Data: degree of spin polarisation near the Fermi level and volume per atom of 15 crystals that contain cobalt, each value calculated in the unnamed code with LDA.

```
crystal              degree of spin polarisation (%)  volume per atom (Å³)
La2Co3AuSi4 (P-4m2)                             2.50                  16.0
CoNiPt2Si2 (R-3m)                              55.85                  14.0
CoCuAg2 (P4/mmm)                               67.58                  13.3
CoAg (R-3m)                                    74.25                  13.2
CoPt (R-3m)                                    60.93                  12.8
MnCoRhGe (F-43m)                               33.37                  12.1
Co5Pd2Pt (P3m1)                                42.53                  11.9
Mn2CoPd (Pmmm)                                  0.21                  11.6
MnCoGe (P6_3/mmc)                              17.91                  11.3
Co2Ni2Pd (I4mm)                                73.30                  11.0
MnFe5Co4 (P4/mmm)                              34.82                  10.5
Mn2FeCo (Pmmm)                                 24.93                  10.4
Fe3CoB2 (Fmm2)                                  1.33                   8.3
YV2CoH6 (Amm2)                                  6.49                   7.6
ErV2CoH6 (Amm2)                                63.03                   7.4
```

Highest value of degree of spin polarisation near the Fermi level: CoAg, 74.25 %. Lowest value: Mn2CoPd, 0.21 %. For these crystals, the degree of spin polarisation near the Fermi level gives no clear indication of the volume per atom. LDA usually gives volumes slightly smaller than measured ones, and so densities slightly too high.